Crystals that contain tin and their calculated band gaps

The table below lists the band gaps of 10 crystals that contain tin, calculated with PBEsol in GPAW with local orbitals. The crystal structures had been relaxed with PBE before these calculations. The mean atomic mass requires no calculation beyond the formula itself.

| crystal | structure | band gap (eV) | mean atomic mass (u) |
|---|---|---|---|
| SiGe2SnO8 | C2 | 2.8 | 35.00 |
| TiSnPb2O6 | R3m | 2.4 | 67.70 |
| MoSnH2O6 | R-3 | 1.5 | 31.27 |
| SiGe2SnO8 | P-1 | 1.2 | 35.00 |
| SnO2 | Pbcn | 0.7 | 50.24 |
| CaCu3Sn4O12 | Im-3 | 0.5 | 44.88 |
| MoSnO4 | Cmmm | 0.0 | 46.44 |
| GeSn3C2 | P3m1 | 0.0 | 75.46 |
| HfSnPbC | P3m1 | 0.0 | 129.10 |
| PtSnPbC | P3m1 | 0.0 | 133.25 |

The band gap and the mean atomic mass broadly move in opposite directions. Crystals with a larger band gap mostly have a lower mean atomic mass. Compare TiSnPb2O6 with CaCu3Sn4O12. The band gap is 2.4 eV for TiSnPb2O6 and 0.5 eV for CaCu3Sn4O12, so it is larger for TiSnPb2O6, yet the mean atomic mass of TiSnPb2O6, 67.70 u, is higher than the 44.88 u of CaCu3Sn4O12. A mean band gap of 1.3 eV is found for the 7 crystals that contain oxygen, compared with 0.0 eV for the remainder.